For 8 crystals of three elements we list here the effective electron mass, effective hole mass and band gap, which were obtained from calculations with optB88-vdW, carried out in CP2K. The crystal structures used here had been relaxed beforehand with PBEsol. Unlike the other columns, the mean atomic mass requires no calculation of this kind, since it is fixed by the formula alone.

| crystal | structure | electron mass (mₑ) | hole mass (mₑ) | band gap (eV) | mean atomic mass (u) |
|---|---|---|---|---|---|
| ZrSiC2 | P3m1 | 0.5 | 0.8 | 0.623 | 35.8 |
| BiSbS3 | C2 | 0.3 | 0.6 | 0.778 | 85.4 |
| Al5Sb3As2 | I-4m2 | 0.1 | 0.2 | 0.924 | 65.0 |
| HfSi5C6 | P3m1 | 0.5 | 0.5 | 1.162 | 32.6 |
| Si4SnC5 | Cm | 0.3 | 0.6 | 1.167 | 29.1 |
| TiCu4S4 | I-42m | 0.8 | 1.5 | 1.438 | 47.8 |
| Al5InAs6 | P31m | 0.1 | 0.3 | 1.575 | 58.3 |
| Y3TaO7 | C222_1 | 1.2 | 1.9 | 3.593 | 50.9 |

The effective electron mass and the effective hole mass tend to go together: where the effective electron mass is larger, the effective hole mass is mostly larger as well. Compare HfSi5C6 and BiSbS3. Although the effective electron mass of HfSi5C6 is larger (0.5 mₑ against 0.3 mₑ), its effective hole mass (0.5 mₑ) is smaller than the 0.6 mₑ of BiSbS3.